Listed below are 16 crystals of space group C2 with their band gaps. These are calculated values, obtained with WC in GPAW. The structures were not relaxed in these calculations but had been relaxed with PBE before. The mean atomic mass in the table is not a result of the calculations. It follows directly from the formula.

| crystal | mean atomic mass (u) | band gap (eV) |
|---|---|---|
| TiSi3O8 | 22 | 4.3 |
| Si4GeSnO12 | 28 | 3.1 |
| Si2SnO6 | 30 | 3.2 |
| Sc4AlInN6 | 34 | 1.0 |
| SnSiO4 | 35 | 2.9 |
| CdSi2SnO7 | 36 | 2.5 |
| Ge2SnO6 | 40 | 2.5 |
| Al5Sb2P3 | 47 | 1.1 |
| LiTaNbAgO6 | 48 | 2.3 |
| Al5Sb2AsP2 | 52 | 1.2 |
| Al5Sb2As3 | 60 | 1.2 |
| Mg3HgGe2Se8 | 75 | 0.9 |
| LaTa2AlSe8 | 97 | 0.2 |
| Si2Ge3Sn6Pb | 99 | 0.0 |
| CdSnTeSe | 109 | 0.0 |
| SiGe3Sn6Pb2 | 114 | 0.0 |

The band gap and the mean atomic mass tend to move in opposite directions: crystals with a larger band gap mostly show a lower mean atomic mass. This does not hold for LiTaNbAgO6 and Sc4AlInN6. The band gap of LiTaNbAgO6 is larger, at 2.3 eV against 1.0 eV, but its mean atomic mass is higher, at 48 u against 34 u. Averaged over the 7 crystals that contain oxygen, the band gap is 3.0 eV. For the remaining crystals it is 0.6 eV.